# Results for crystals of space group Pm: volume per atom, formation energy and shear modulus

The volume per atom, formation energy and shear modulus of 10 crystals of space group Pm are listed below. They were computed with UPET, using PET-OMat-S.

```
crystal         volume per atom (Å³)  formation energy (eV/atom)  shear modulus (GPa)
MnFe4Co                         11.3                        0.03                82.36
Ta4Nb3MoC6                      12.4                       -0.53               118.71
TaNbC                           14.1                       -0.57               100.39
Ti2TaNiSi4                      14.3                       -0.49                68.27
Ni2PdIrSi2Ge2                   14.3                       -0.43                63.04
Zr2TiNiSi4                      15.6                       -0.62                55.26
AlGaPN                          15.7                       -0.46                56.56
NiPd3Ge4                        15.9                       -0.39                43.20
Pd5Pt3Si4Ge4                    16.0                       -0.53                51.19
Zr4Pd3PtSi2Ge2                  17.0                       -0.99                77.33
```

Most crystals with a higher shear modulus have a smaller volume per atom. The rule is not strict. Zr4Pd3PtSi2Ge2 does not fit the pattern when set beside Zr2TiNiSi4. Its shear modulus is higher (77.33 GPa against 55.26 GPa). Its volume per atom is larger (17.0 Å³ against 15.6 Å³).

The shear modulus averages 95.79 GPa over the 3 crystals that contain tantalum. Over the rest it averages 61.28 GPa. The shear modulus is highest for Ta4Nb3MoC6, with 118.71 GPa. It is lowest for NiPd3Ge4, with 43.20 GPa.